Crystals of space group P4/mmm that contain fluorine: bulk modulus, linear thermal expansion coefficient at 300 K and Grüneisen parameter

This entry collects 9 crystals of space group P4/mmm that contain fluorine. For each one, the bulk modulus, linear thermal expansion coefficient at 300 K and Grüneisen parameter were calculated with PET-OMAD-S, and the runs were done in UPET.

```
crystal,bulk modulus (GPa),linear thermal expansion at 300 K (×10⁻⁶/K),Grüneisen parameter at 300 K
CaCdF4,98.3,19,1.9
SrCaF4,78.1,19,1.8
BaSrF4,64.1,20,1.8
SrPbF4,74.4,22,2.1
CaPbF4,76.8,24,2.2
Na2HF,29.9,34,1.3
K2HF,20.7,38,1.4
CsRbF2,26.3,41,2.0
RbKF2,28.9,43,2.0
```

There is a general tendency for a larger linear thermal expansion coefficient at 300 K to go with a lower bulk modulus. Do not expect it to hold for every pair. There are exceptions, CaPbF4 among them. Its linear thermal expansion coefficient at 300 K (24 ×10⁻⁶/K) is larger than that of BaSrF4 (20 ×10⁻⁶/K), while its bulk modulus (76.8 GPa) is higher than that of BaSrF4 (64.1 GPa). RbKF2 is another exception. Its linear thermal expansion coefficient at 300 K is larger than that of K2HF (43 ×10⁻⁶/K against 38 ×10⁻⁶/K), yet its bulk modulus, at 28.9 GPa, is higher than the 20.7 GPa of K2HF. If you separate out the 3 crystals that contain calcium, their mean bulk modulus comes to 84.4 GPa. The remaining crystals have a mean of 40.7 GPa. Of all entries, CaCdF4 has the highest bulk modulus (98.3 GPa) and K2HF has the lowest bulk modulus (20.7 GPa).